### Computed Poisson's ratio, shear modulus and density for a set of crystals that contain arsenic

Using r2SCAN+D3(BJ) calculations run in GPAW, the Poisson's ratio, shear modulus and density were determined for 12 crystals that contain arsenic. The results are shown below. Of the quantities in the table, the mean atomic mass is the one that follows from the formula rather than from a calculation. Calculations of this kind do not show whether all of these crystals can actually be made, and some of them exist only on paper.

```
crystal	structure	Poisson's ratio	shear modulus (GPa)	density (g/cm³)	mean atomic mass (u)
AsI3	R-3	0.084	8.62	4.9	113.91
AlIn3As4	Pmm2	0.284	32.84	5.3	83.89
AlGaInAs3	P3m1	0.272	38.02	5.0	72.72
Li3As	Fm-3m	0.156	38.75	2.9	23.94
AlGaSbAs	Pmm2	0.252	39.15	4.8	73.35
AlAs	wurtzite	0.266	43.65	3.7	50.95
AlGa2As3	I-4m2	0.249	46.80	4.8	65.20
GaAs	wurtzite	0.246	47.04	5.3	72.32
AsP	R3m	0.171	47.19	4.7	52.95
LiZnAs	half-Heusler	0.193	48.90	4.9	49.08
Al3BAs2P2	P3m1	0.260	53.31	3.3	37.94
AlBAs2	R3m	0.216	65.73	4.3	46.91
```

Here the Poisson's ratio varies without any evident dependence on the density. For the 7 crystals that contain aluminium, the Poisson's ratio averages 0.257. The remaining entries average 0.170. The two ends of the range in Poisson's ratio are marked by AlIn3As4, with 0.284, and by AsI3, with 0.084.